Calculations with GFN1-xTB, performed in tblite, provide the volume per atom and lattice parameter c of the 12 crystals of space group Pmm2 that contain sulfur shown below.

| crystal | volume per atom (Å³) | c (Å) |
|---|---|---|
| VW3S8 | 16.5 | 5.48 |
| VW2MoS8 | 16.7 | 5.51 |
| TaW3S8 | 16.8 | 5.53 |
| NbW3S8 | 16.9 | 5.55 |
| VWMo2S8 | 16.8 | 5.55 |
| W3MoS8 | 17.2 | 5.57 |
| NbW2MoS8 | 17.0 | 5.57 |
| TaWMo2S8 | 17.2 | 5.60 |
| NbWMo2S8 | 17.2 | 5.61 |
| W3MoSe4S4 | 18.0 | 5.63 |
| NbMo3S8 | 17.3 | 5.64 |
| ZrTaW2S8 | 17.8 | 5.73 |

The largest lattice parameter c belongs to ZrTaW2S8 (5.73 Å), the smallest to VW3S8 (5.48 Å). A larger lattice parameter c tends to go with a larger volume per atom, although the relation is not strict. The tendency does not hold for NbMo3S8 and W3MoSe4S4: NbMo3S8 has the larger lattice parameter c of the two, 5.64 Å against 5.63 Å, but its volume per atom, 17.3 Å³, is smaller than that of W3MoSe4S4, 18.0 Å³. For the series VWMo2S8 5.55 Å, NbWMo2S8 5.61 Å, TaWMo2S8 5.60 Å, whose members differ only in one element taken from successive periods of the same group, the lattice parameter c changes irregularly from step to step.

Whether every one of these crystals can actually be made is not settled by such calculations. Some are known only on paper.